The table below covers 11 crystals that contain cobalt. Its columns give the volume per atom, minimum optical phonon frequency and shear modulus. None of these values was measured. They come from MACE-MPA-0 calculations in MACE.

| crystal | structure | volume per atom (Å³) | min. optical phonon at Γ (cm⁻¹) | shear modulus (GPa) |
|---|---|---|---|---|
| Ta2Co3NiRu2 | C2/m | 13.206 | 48 | 107.32 |
| CoPt | Imm2 | 13.552 | 84 | 105.55 |
| CoNi2Cu | P2/m | 11.185 | 109 | 86.94 |
| Fe2CoRh | Cmmm | 12.701 | 126 | 83.50 |
| FeCo3Cu3W | P-4m2 | 11.823 | 99 | 82.45 |
| Fe4Co3Pt | P4/mmm | 12.288 | 75 | 74.14 |
| VCo2NiSi2 | Pmn2_1 | 11.497 | 89 | 66.75 |
| Co3Au3Ru2 | P4mm | 14.546 | 63 | 52.50 |
| Ti2CoO4 | spinel | 11.060 | 125 | 46.77 |
| Co2RuSi6 | P-3m1 | 13.686 | 80 | 34.55 |
| CoAuSiGe | Pmn2_1 | 15.034 | 37 | 29.68 |

In most cases a larger volume per atom goes with a lower minimum optical phonon frequency. Fe2CoRh and VCo2NiSi2 break the pattern. Fe2CoRh has the larger volume per atom, at 12.701 Å³ against 11.497 Å³. Its minimum optical phonon frequency, 126 cm⁻¹, is higher than the 89 cm⁻¹ of VCo2NiSi2. Compare CoPt with Fe4Co3Pt as well. For CoPt, the volume per atom is larger: 13.552 Å³ against 12.288 Å³. The minimum optical phonon frequency of CoPt is higher all the same, with 84 cm⁻¹ against 75 cm⁻¹. The mean minimum optical phonon frequency is 64 cm⁻¹ for the 3 crystals that contain ruthenium. It is 93 cm⁻¹ for all the others.